# Calculated formation energy and minimum direct gap of crystals of space group Imm2

This table holds formation energy and minimum direct gap of 13 crystals of space group Imm2, all worked out by calculation in GPAW 26.7.0 with PBEsol.

| crystal | formation energy (eV/atom) | minimum direct gap (eV) |
|---|---|---|
| Ti2SiSnO8 | -2.588 | 1.607 |
| Al2Ga3Sb5 | -0.125 | 0.527 |
| Mg2CdWSe6 | -0.407 | 0.277 |
| ZrTiSnPbO6 | -2.429 | 2.057 |
| BaCaTi2O6 | -3.165 | 2.282 |
| SrCaTi2O6 | -3.220 | 2.303 |
| AlInBAs3 | 0.013 | 0.187 |
| Zn2HgS3 | -0.618 | 0.943 |
| Cd2HgSeS2 | -0.484 | 0.239 |
| SrSc2TiO6 | -3.271 | 2.936 |
| Al4Cu4Se7S | -0.615 | 0.713 |
| ZnHgSnTe3 | -0.120 | 0.618 |
| HfTiPb2O6 | -2.453 | 2.732 |

Of the crystals listed, SrSc2TiO6 has the largest minimum direct gap (2.936 eV). The smallest belongs to AlInBAs3 (0.187 eV). Crystals with a larger minimum direct gap mostly have a lower formation energy.

ZnHgSnTe3 goes against this. Its minimum direct gap is larger than that of Cd2HgSeS2 (0.618 eV against 0.239 eV), yet its formation energy is higher (-0.120 eV/atom against -0.484 eV/atom). Mean minimum direct gap: 2.320 eV for the 6 crystals that contain oxygen, 0.501 eV for the rest.